The transverse speed of sound, volume per atom, elastic constant C13 and longitudinal speed of sound in this table come from PBEsol calculations in Quantum ESPRESSO and cover 6 crystals of three elements.

```
crystal	transverse speed of sound (km/s)	volume per atom (Å³)	C13 (GPa)	longitudinal speed of sound (km/s)
Mg2ZnO3 (I4/mmm)	4.7	9.49	112	8.063
LiNiO2 (P4/mmm)	4.4	7.70	102	7.866
KScO2 (R-3m)	4.4	13.40	43	7.430
Sc2CdO4 (R3m)	2.7	13.14	102	6.413
BaLiAs (P-6m2)	2.3	26.28	14	3.897
SrIF (P4/nmm)	1.7	26.20	13	2.736
```

The highest longitudinal speed of sound in the table belongs to Mg2ZnO3 (8.063 km/s), the lowest to SrIF (2.736 km/s). I see a general tendency for a higher longitudinal speed of sound to go with a higher transverse speed of sound.